### Comparing outward shift of the neighbours and maximum shift of a host atom across point defects in crystals that contain arsenic

The table lists the outward shift of the neighbours and maximum shift of a host atom of 8 point defects in crystals that contain arsenic. We calculate all values with MACE-MPA-0+D3(BJ) in MACE 0.3.16.

```
crystal,crystal structure,defect,mean outward shift of neighbours (Å),max. shift of a host atom (Å)
Al3SbAs2,P3m1,"Sb vacancy, cell of 23 atoms",-0.5,0.603
Al3Ga4As7,C2,"Ga vacancy (site 1 of 2), cell of 27 atoms",-0.3,0.307
Li3As,P6/mmm,"Li vacancy (6-fold site), cell of 31 atoms",-0.1,0.238
Cs2SiAs2,Ibam,"As-on-Si antisite, cell of 30 atoms",0.1,0.190
GaInSbAs,R3m,"Ga-on-In antisite, cell of 28 atoms",-0.1,0.146
Al2GaAs2P,Cm,"P-on-Ga antisite, cell of 36 atoms",-0.1,0.097
Al2GaAsP2,Imm2,"Ga-on-As antisite, cell of 30 atoms",0.0,0.054
AlGa2As3,I-4m2,"As-on-Ga antisite, cell of 30 atoms",0.0,0.051
```

The largest maximum shift of a host atom we find is that of the Sb vacancy in Al3SbAs2, 0.603 Å, and the smallest maximum shift of a host atom is that of the As-on-Ga antisite in AlGa2As3, 0.051 Å. Crystals with a larger outward shift of the neighbours tend to have a smaller maximum shift of a host atom. Compared with the P-on-Ga antisite in Al2GaAs2P, the As-on-Si antisite in Cs2SiAs2 goes against the trend. It has a larger outward shift of the neighbours, 0.1 Å instead of -0.1 Å, and still its maximum shift of a host atom of 0.190 Å is larger than the 0.097 Å of the P-on-Ga antisite in Al2GaAs2P. Taking the 5 crystals that contain gallium as one group, we obtain a mean maximum shift of a host atom of 0.131 Å. The other crystals give 0.344 Å.